# Comparing surface energy and mean nearest-neighbour distance among films that contain nitrogen

The table below lists the calculated surface energy and mean nearest-neighbour distance of 10 films that contain nitrogen, obtained with PET-MAD-S 1.6 in UPET.

| crystal | crystal structure | film | surface energy (J/m²) | mean nearest-neighbour distance (Å) |
|---|---|---|---|---|
| ScGaN2(11-20) | P3m1 | 6.7 Å | 1.500 | 1.926 |
| Sc3In2N5(100) | C2/m | 4.7 Å | 3.118 | 2.051 |
| YScN2(110) | P4/mmm | 4.7 Å | 1.062 | 2.189 |
| Sc3InN4(11-20) | R-3m | 4.8 Å | 2.908 | 2.155 |
| Ba3GaN3(0001) | P6_3/m | 5.7 Å | 0.423 | 2.214 |
| Ba2N(10-11) | R-3m | 6.7 Å | 0.282 | 2.553 |
| AlN(11-20) | P6_3/mmc | 5.0 Å | 2.278 | 1.876 |
| BN(110) | zinc blende | 6.4 Å | 2.929 | 1.505 |
| Ca2NCl(11-20) | R-3m | 9.0 Å | 1.075 | 2.438 |
| YSc4N5(110) | I4/m | 20.4 Å | 2.048 | 2.171 |

- Looking down the table, the crystals with a larger mean nearest-neighbour distance mostly show a lower surface energy.
- Still, there are departures from the trend, such as Sc3In2N5(100) and AlN(11-20). Here Sc3In2N5(100) has the larger mean nearest-neighbour distance, at 2.051 Å against 1.876 Å, while its surface energy is higher, at 3.118 J/m² against 2.278 J/m².
- Likewise, the mean nearest-neighbour distance of Sc3InN4(11-20) (2.155 Å) is larger than that of ScGaN2(11-20) (1.926 Å), even though the surface energy of Sc3InN4(11-20) is higher: 2.908 J/m² against 1.500 J/m².